**Crystals of space group C2: density and band gap**

We calculate the density and band gap of 11 crystals of space group C2 with PBE in VASP and collect the values in the table below.

\begin{tabular}{lrr}
\hline
crystal & density (g/cm³) & band gap (eV) \\
\hline
W2MoSi3Ge3 & 9.745 & 0.0 \\
In5Sb2As3 & 5.369 & 0.0 \\
Al8NiCu3 & 4.386 & 0.0 \\
AlIn4Sb2As3 & 5.134 & 0.0 \\
Ga4In4Sb3As3P2 & 5.133 & 0.0 \\
Zn2HgO3 & 7.398 & 0.0 \\
Al2Ga3Sb5 & 4.807 & 0.3 \\
Al2GaIn3As4P2 & 4.522 & 0.5 \\
Ga2Ag2SeS3 & 4.798 & 0.7 \\
MgScHfIn5O12 & 5.555 & 1.6 \\
Si3Pb2C5 & 7.021 & 1.7 \\
\hline
\end{tabular}

The table reveals no clear link between the density and the band gap. The mean density is 4.712 g/cm³ for the 4 crystals that contain aluminium and 6.431 g/cm³ for all others. Of all entries, W2MoSi3Ge3 reaches the highest density (9.745 g/cm³), while Al8NiCu3 stays at the lowest (4.386 g/cm³).